Below are 7 films with (11-20) faces with their electron affinity, band gap and ionisation energy. All values were calculated in VASP 6.6.1 at the SCAN+rVV10 level. These calculations use geometries relaxed earlier with HSE06.

| crystal | crystal structure | film | electron affinity (eV) | band gap (eV) | ionisation energy (eV) |
|---|---|---|---|---|---|
| ZrZnN2(11-20) | P3m1 | 9.8 Å | 2.024 | 2.5 | 4.567 |
| MgCN2(11-20) | P6_3/mmc | 4.9 Å | 1.978 | 3.2 | 5.173 |
| AlBN2(11-20) | R3m | 8.5 Å | 2.330 | 2.9 | 5.250 |
| Al2Ga3SbP4(11-20) | R3m | 5.9 Å | 4.956 | 0.4 | 5.322 |
| Zn2BeTeSe2(11-20) | P3m1 | 9.9 Å | 3.533 | 2.3 | 5.814 |
| Sr2ScBiO6(11-20) | R-3 | 11.6 Å | 4.451 | 1.8 | 6.227 |
| CaSnO3(11-20) | R-3 | 11.0 Å | 3.711 | 2.8 | 6.558 |

Of all entries, CaSnO3(11-20) shows the highest ionisation energy (6.558 eV) and ZrZnN2(11-20) the lowest (4.567 eV). The electron affinity broadly follows the ionisation energy: a higher ionisation energy usually comes with a larger electron affinity. The trend fails for CaSnO3(11-20) and Al2Ga3SbP4(11-20). Although the ionisation energy of CaSnO3(11-20) is higher (6.558 eV, against 5.322 eV), its electron affinity is smaller, at 3.711 eV against 4.956 eV. AlBN2(11-20) and Al2Ga3SbP4(11-20) have nearly the same ionisation energy (5.250 eV and 5.322 eV) but clearly different electron affinities (2.330 eV and 4.956 eV). Mean ionisation energy: 4.997 eV for the 3 crystals that contain nitrogen, 5.980 eV for the rest.